**Crystals that contain tellurium, volume per atom and density**

I calculated the volume per atom and density of 18 crystals that contain tellurium with r2SCAN+rVV10 in VASP, and the table below lists the results. The mean atomic mass is not a result of the calculations. It follows directly from the formula.

<table>
<tr><th>crystal</th><th>structure</th><th>volume per atom (Å³)</th><th>mean atomic mass (u)</th><th>density (g/cm³)</th></tr>
<tr><td>BeTeO4</td><td>P4/mmm</td><td>9.1</td><td>33.4</td><td>6.1</td></tr>
<tr><td>BaTeH6</td><td>Fm-3m</td><td>23.3</td><td>33.9</td><td>2.4</td></tr>
<tr><td>BaTeH6</td><td>P4/mmm</td><td>11.6</td><td>33.9</td><td>4.8</td></tr>
<tr><td>BeTe</td><td>zinc blende</td><td>22.5</td><td>68.3</td><td>5.0</td></tr>
<tr><td>TiTe2</td><td>CdI2 type</td><td>27.4</td><td>101.0</td><td>6.1</td></tr>
<tr><td>NiTe2</td><td>fluorite</td><td>23.1</td><td>104.6</td><td>7.5</td></tr>
<tr><td>PtTeSe3</td><td>cubic perovskite</td><td>23.8</td><td>111.9</td><td>7.8</td></tr>
<tr><td>MoTe2</td><td>P-6m2</td><td>28.4</td><td>117.0</td><td>6.8</td></tr>
<tr><td>MoTe2</td><td>P6_3/mmc</td><td>25.8</td><td>117.0</td><td>7.5</td></tr>
<tr><td>GeSb2Te4</td><td>I422</td><td>32.5</td><td>118.1</td><td>6.0</td></tr>
<tr><td>CdTe</td><td>wurtzite</td><td>34.8</td><td>120.0</td><td>5.7</td></tr>
<tr><td>CdTe</td><td>CsCl type</td><td>26.2</td><td>120.0</td><td>7.6</td></tr>
<tr><td>SnTe</td><td>CsCl type</td><td>27.9</td><td>123.2</td><td>7.3</td></tr>
<tr><td>SnTe</td><td>rock salt</td><td>31.8</td><td>123.2</td><td>6.4</td></tr>
<tr><td>SnTe</td><td>zinc blende</td><td>45.2</td><td>123.2</td><td>4.5</td></tr>
<tr><td>BaTe</td><td>rock salt</td><td>43.8</td><td>132.5</td><td>5.0</td></tr>
<tr><td>ZnHg2Te3</td><td>P-3m1</td><td>26.2</td><td>141.6</td><td>9.0</td></tr>
<tr><td>PtTe2</td><td>CdI2 type</td><td>25.1</td><td>150.1</td><td>9.9</td></tr>
</table>

I see the volume per atom and the mean atomic mass rising together in most cases: a crystal with a larger volume per atom usually has a higher mean atomic mass. Compare GeSb2Te4 with PtTe2: the first has the larger volume per atom (32.5 Å³ against 25.1 Å³) and still the lower mean atomic mass (118.1 u against 150.1 u). I see the same kind of exception for CdTe (wurtzite) and ZnHg2Te3. With 34.8 Å³, CdTe (wurtzite) has a larger volume per atom than ZnHg2Te3 with 26.2 Å³, but its mean atomic mass of 120.0 u is lower than the 141.6 u of ZnHg2Te3. For the 3 entries that contain tin, the mean volume per atom comes to 35.0 Å³, compared with 25.6 Å³ for all others.